Films with (001) faces: ionisation energy, electron affinity and minimum direct gap from calculation

This table reports the ionisation energy, electron affinity and minimum direct gap of 11 films with (001) faces, calculated with PBE using Quantum ESPRESSO 7.5.

| crystal | crystal structure | film | ionisation energy (eV) | electron affinity (eV) | minimum direct gap (eV) |
|---|---|---|---|---|---|
| CaO(001) | rock salt | 14.5 Å | 4.1 | 1.139 | 2.940 |
| NaF(001) | rock salt | 4.7 Å | 6.8 | 1.312 | 5.467 |
| YScAlN3(001) | – | 13 Å, Y at the surface | 1.9 | 1.723 | 0.177 |
| SrZrO3(001) | Pnma | 11.7 Å | 5.7 | 1.957 | 3.773 |
| ZrO2(001) | P4_2/mnm | 8.2 Å | 5.2 | 2.198 | 3.041 |
| BaWO4(001) | I4_1/a | 9.7 Å | 7.0 | 2.431 | 4.533 |
| ZnAs(001) | Pbca | 3.8 Å | 4.7 | 3.620 | 1.405 |
| NaTaO3(001) | Pnma | 8.3 Å | 6.1 | 3.762 | 2.344 |
| CaMoO4(001) | I4_1/a | 11.6 Å | 7.5 | 4.175 | 3.304 |
| SiO2(001) | P4_12_12 | 10.7 Å | 8.1 | 4.398 | 3.729 |
| SiGeO4(001) | P2_1 | 21.4 Å | 8.1 | 5.491 | 2.576 |

- Splitting the table into the 8 crystals that contain oxygen and the rest gives mean values of ionisation energy of 6.5 eV and 4.5 eV, respectively.
- Crystals with a larger electron affinity tend to have a higher ionisation energy as well.
- This does not hold for ZnAs(001) compared with NaF(001). With a larger electron affinity, 3.620 eV versus 1.312 eV, ZnAs(001) nonetheless has a lower ionisation energy, 4.7 eV versus 6.8 eV.